Computed minimum optical phonon frequency, density, maximum zone-centre phonon frequency without LO shift and volume per atom, crystals that contain molybdenum

For 9 crystals that contain molybdenum, the minimum optical phonon frequency, density, maximum zone-centre phonon frequency without LO shift and volume per atom below were calculated with PET-OMat-S in UPET.

```
crystal      structure  min. optical phonon at Γ (cm⁻¹)  density (g/cm³)  max. phonon at Γ, no LO shift (cm⁻¹)  volume per atom (Å³)
Ru6WMo           P-6m2                            86.18            12.87                                214.80                 14.29
NiMo           WC type                           155.31             9.57                                246.26                 13.41
MoGe             P2_13                           112.17             8.97                                297.37                 15.60
Ru3Mo3SiGe2        P-6                            55.77             9.57                                399.85                 14.74
CsCuMoS4         F-43m                           -79.97             2.58                                502.70                 38.65
NbMo5N6          P-3m1                            94.04             8.89                                555.20                 10.22
VMoN2             P312                           162.95             7.71                                611.55                  9.42
MoSe2O9           Cmmm                          -239.24             4.10                                760.85                 13.44
W3MoO12             P4                          -135.61             6.14                               1004.54                 14.19
```

The highest density belongs to Ru6WMo, at 12.87 g/cm³, and the lowest density to CsCuMoS4, at 2.58 g/cm³. As a tendency, the density is lower where the maximum zone-centre phonon frequency without LO shift is higher. The tendency does not hold for VMoN2 against CsCuMoS4. With a maximum zone-centre phonon frequency without LO shift of 611.55 cm⁻¹ against 502.70 cm⁻¹, VMoN2 still has a density of 7.71 g/cm³, which is higher than the 2.58 g/cm³ of CsCuMoS4. A negative sign on a phonon frequency in the table marks it as imaginary. Such a frequency tells us the structure is unstable in this form.